Calculated shear modulus, bulk modulus and Debye temperature for crystals that contain indium

For 16 crystals that contain indium we calculated shear modulus, bulk modulus and Debye temperature with PBE+D3, using CP2K, and collected the results in the table.

\begin{tabular}{lrrrr}
\hline
crystal & structure & shear modulus (GPa) & bulk modulus (GPa) & elastic Debye temperature (K) \\
\hline
InN & zinc blende & 51 & 125 & 367 \\
AlGaIn2S6 & R3 & 26 & 80 & 304 \\
In2BP3 & I-4m2 & 39 & 80 & 358 \\
GaInS3 & R3c & 18 & 76 & 242 \\
AlInP2 & R3m & 38 & 72 & 375 \\
AlInAsP & P3m1 & 34 & 65 & 323 \\
In2Ag4SnSb & Pmm2 & 10 & 65 & 133 \\
InP & zinc blende & 31 & 62 & 287 \\
Al3InSb2As2 & Pmm2 & 31 & 56 & 291 \\
LaIn3 & Cu3Au type & 30 & 53 & 223 \\
AlInCu2Te4 & I-4 & 20 & 53 & 208 \\
AlInBiAs & Pmm2 & 23 & 47 & 211 \\
InTe & NiAs type & 24 & 43 & 202 \\
ZnIn2S4 & I-4 & 21 & 41 & 258 \\
AlInBi2 & R3m & 18 & 39 & 169 \\
Sr2Zn4InTl & R-3m & 14 & 35 & 170 \\
\hline
\end{tabular}

In most pairs, the crystal with the higher Debye temperature also has the higher bulk modulus. An exception appears with ZnIn2S4 (Debye temperature 258 K, bulk modulus 41 GPa) and In2Ag4SnSb (Debye temperature 133 K, bulk modulus 65 GPa): the crystal with the higher Debye temperature, ZnIn2S4, has the lower bulk modulus. No crystal here exceeds the bulk modulus of InN, which is 125 GPa, and none falls below that of Sr2Zn4InTl, which is 35 GPa.